# Calculated values of mean nearest-neighbour distance and density of states near the Fermi level for crystals of four elements

Listed below are the mean nearest-neighbour distance and density of states near the Fermi level of 12 crystals of four elements, as calculated with rev-vdW-DF2 in CP2K.

| crystal | structure | mean nearest-neighbour distance (Å) | DOS within 0.2 eV of the Fermi level (states/eV per atom) |
|---|---|---|---|
| AlGaAsN | P3m1 | 2.0751 | 0.1 |
| HfTi2NbN4 | P2/m | 2.1573 | 0.4 |
| ZrHfNbN3 | Imm2 | 2.2171 | 0.3 |
| Na2TlWF6 | Fm-3m | 2.3197 | 1.5 |
| K2PbClF6 | Fm-3m | 2.4238 | 0.9 |
| HfMoTeS3 | P3m1 | 2.5531 | 0.5 |
| HfTiMo2Si4 | Pmm2 | 2.5806 | 0.5 |
| HfTiW2Si4 | Pmm2 | 2.5905 | 0.5 |
| ScTaP2Cl2 | P-6m2 | 2.6107 | 0.6 |
| ZrHfSiGe | Pm | 2.6335 | 0.3 |
| NbWTe2Se2 | P-6m2 | 2.6905 | 0.6 |
| InGe2BiTe5 | R3m | 2.9676 | 0.2 |

The largest mean nearest-neighbour distance in the table is found for InGe2BiTe5 (2.9676 Å), and the smallest mean nearest-neighbour distance for AlGaAsN (2.0751 Å). A clear correlation between density of states near the Fermi level and mean nearest-neighbour distance is not found in the present data.